**Crystals that contain copper compared by mean nearest-neighbour distance, effective hole mass and density**

Below you'll find mean nearest-neighbour distance, effective hole mass and density for 7 crystals that contain copper. These are calculated values (LDA, run in Quantum ESPRESSO 7.5). The mean atomic mass isn't a calculated result. It follows directly from the formula.

| crystal | structure | mean atomic mass (u) | mean nearest-neighbour distance (Å) | hole mass (mₑ) | density (g/cm³) |
|---|---|---|---|---|---|
| CuPN2 | I-42d | 31 | 1.74 | 1.682 | 5.5 |
| KCu2BN2 | I4/mmm | 34 | 1.83 | 1.047 | 5.1 |
| CuBSeS | I2_12_12_1 | 46 | 2.04 | 0.583 | 5.2 |
| Cu5AgCl6 | P3m1 | 53 | 2.25 | 0.838 | 4.8 |
| CuSbCl4 | P2/m | 55 | 2.46 | 1.040 | 4.1 |
| Cu3AgO2 | Cmce | 55 | 1.85 | 0.303 | 6.9 |
| AlCu2BSe4 | I-4 | 60 | 2.18 | 0.372 | 5.4 |

At the top end for density is Cu3AgO2 with 6.9 g/cm³. At the bottom is CuSbCl4 with 4.1 g/cm³. There is a general tendency for the density to be lower where the mean nearest-neighbour distance is larger, with some exceptions.

A case that breaks the pattern is AlCu2BSe4. Its mean nearest-neighbour distance is larger than that of KCu2BN2 (2.18 Å vs. 1.83 Å), and still its density is higher, 5.4 g/cm³ against 5.1 g/cm³ for KCu2BN2. KCu2BN2 and Cu3AgO2 are practically tied on mean nearest-neighbour distance (1.83 Å vs. 1.85 Å), while the density differs clearly (5.1 g/cm³ vs. 6.9 g/cm³).